The density of states near the Fermi level and formation energy given below for 10 crystals of space group P4/nmm come from calculations with r2SCAN in VASP.

\begin{tabular}{lrr}
\hline
crystal & DOS within 0.2 eV of the Fermi level (states/eV per atom) & formation energy (eV/atom) \\
\hline
PaSb2 & 1.0 & -0.628 \\
HfPdGe & 0.7 & -0.317 \\
HfCoNiSi2 & 0.5 & -0.747 \\
CaFePF & 0.4 & -2.047 \\
ZrNiP2 & 0.4 & -1.030 \\
Cu2Ge & 0.3 & 0.076 \\
ThAs2 & 0.3 & -1.225 \\
ThCu2Sn2 & 0.2 & -0.372 \\
CaHgBiF & 0.1 & -1.631 \\
MgAuP & 0.1 & -0.263 \\
\hline
\end{tabular}

Across this set, knowing the density of states near the Fermi level of a crystal says little about its formation energy. Cu2Ge stands out with the highest formation energy, 0.076 eV/atom, whereas the lowest value, −2.047 eV/atom, is found for CaFePF.